For 17 single layers, the table lists ionisation energy and mean nearest-neighbour distance as calculated at the PBE+D3(BJ) level in CP2K.

```
crystal   ionisation energy (eV)  mean nearest-neighbour distance (Å)
GeAsSe                     5.622                               2.4134
SnPbI4                     5.932                               3.2277
SnO2                       8.787                               2.1427
InTe                       5.072                               2.8275
Sb2Te3                     5.005                               3.0418
Sb2Te2Se                   4.990                               2.9954
GeSn3S8                    6.897                               2.5289
GaSe                       5.837                               2.4612
SnS2                       6.941                               2.5998
Tl2O                       4.740                               2.5700
BiSb3S6                    5.854                               2.6911
BAs                        5.007                               1.9524
As2O3                      6.036                               1.8273
Bi2TeSe2                   5.884                               2.9572
BiSb3Te6                   5.102                               3.0370
GeC                        4.868                               1.8712
BN                         5.919                               1.4490
```

In this set, knowing the mean nearest-neighbour distance of a crystal tells little about its ionisation energy. Although the mean nearest-neighbour distance of GeSn3S8 (2.5289 Å) is close to that of Tl2O (2.5700 Å), their values of ionisation energy, 6.897 eV and 4.740 eV, are well separated. Among the 4 entries that contain tin, the ionisation energy averages 7.139 eV. The remaining crystals average 5.380 eV. Of all entries, SnO2 shows the highest ionisation energy (8.787 eV) and Tl2O the lowest (4.740 eV).